We calculated the mean nearest-neighbour distance and density of 17 crystals that contain barium with PET-OMat-S in UPET 0.3.1. The results are collected in the table below. Only the mean atomic mass does not come from the calculations. It is computed from the formula.

```
crystal,structure,mean atomic mass (u),mean nearest-neighbour distance (Å),density (g/cm³)
Ba4HgSnS6,P-3m1,88.4,3.07,4.89
Ba2Mg3Zr2Co2,P2/m,72.0,2.83,4.70
BaHF,half-Heusler,52.4,2.73,4.17
BaPd2As2,C2/m,100.0,2.72,7.63
BaPd2P2,P4/mmm,82.4,2.66,6.42
Ba2ZnS3,Pnma,72.7,2.65,4.39
BaGaNi2Si,I4mm,70.5,2.53,5.83
BaPbO3,R3m,78.5,2.35,7.91
Ba2Hf3PbO9,P4/mmm,77.4,2.26,8.77
BaCaZr2O6,P4/mmm,45.6,2.25,5.16
Ba2HfVO6,P4/mmm,60.0,2.19,7.20
BaTi2PbO6,Fm-3m,53.6,2.17,6.95
Ba2HfGeO6,P4/mmm,62.2,2.16,7.51
BaGa2SnO6,R32,49.1,2.04,6.55
Ba3Mn2O8,R-3m,50.0,1.94,5.11
Ba3NbGa3Si2O14,P321,43.2,1.88,4.83
BaTiSi3O9,P-6c2,29.5,1.74,3.54
```

The mean atomic mass and the mean nearest-neighbour distance tend to rise together: a higher mean atomic mass usually goes with a larger mean nearest-neighbour distance. Ba2Hf3PbO9 and BaHF do not follow this tendency. Ba2Hf3PbO9 has the higher mean atomic mass (77.4 u against 52.4 u), but its mean nearest-neighbour distance is smaller (2.26 Å against 2.73 Å). The mean nearest-neighbour distance is largest for Ba4HgSnS6, at 3.07 Å, and smallest for BaTiSi3O9, at 1.74 Å.